## Table of minimum optical phonon frequency, maximum zone-centre phonon frequency without LO shift and band gap: crystals that contain germanium

The following 13 crystals that contain germanium were calculated with PBEsol in VASP, and the table reports their minimum optical phonon frequency, maximum zone-centre phonon frequency without LO shift and band gap.

| crystal | structure | min. optical phonon at Γ (cm⁻¹) | max. phonon at Γ, no LO shift (cm⁻¹) | band gap (eV) |
|---|---|---|---|---|
| ThGeTe | I4/mmm | -82.4 | 188.6 | 0.00 |
| MnRuGe | P6_3/mmc | -88.8 | 276.1 | 0.00 |
| MnPtGe | P6_3/mmc | 57.8 | 232.9 | 0.00 |
| Co2NiGe | Heusler | 173.6 | 269.8 | 0.00 |
| GeSn2 | fluorite | 90.9 | 125.1 | 0.00 |
| GeSnS2 | R-3m | -57.9 | 230.5 | 0.00 |
| Ge2SnPb | Pmm2 | 28.2 | 224.0 | 0.00 |
| Mg2Ge | P4/nmm | 102.6 | 310.7 | 0.00 |
| TiGe3 | I4/mmm | 46.5 | 216.0 | 0.00 |
| ZrSiGe2 | P-4m2 | -39.1 | 324.9 | 0.00 |
| ZnGeCS | Pmm2 | 129.9 | 708.6 | 0.23 |
| Si9Ge | I-4 | 146.5 | 501.6 | 0.45 |
| CaGeO3 | R-3c | 51.9 | 787.8 | 2.86 |

The highest maximum zone-centre phonon frequency without LO shift in the table belongs to CaGeO3 (787.8 cm⁻¹), and the lowest to GeSn2 (125.1 cm⁻¹). There is a general tendency for the band gap to increase along with the maximum zone-centre phonon frequency without LO shift, with some departures from it. The trend does not hold for ZnGeCS and Si9Ge. Although the maximum zone-centre phonon frequency without LO shift of ZnGeCS is higher (708.6 cm⁻¹ compared with 501.6 cm⁻¹), its band gap of 0.23 eV is smaller than the 0.45 eV of Si9Ge. Averaged over the 3 crystals that contain tin, the maximum zone-centre phonon frequency without LO shift is 193.2 cm⁻¹. The remaining crystals average 381.7 cm⁻¹.

The band gaps obtained with PBEsol are, as a rule, smaller than measured band gaps. By convention, imaginary phonon frequencies are reported in the table as negative numbers. A structure with such a frequency is not stable in its present form.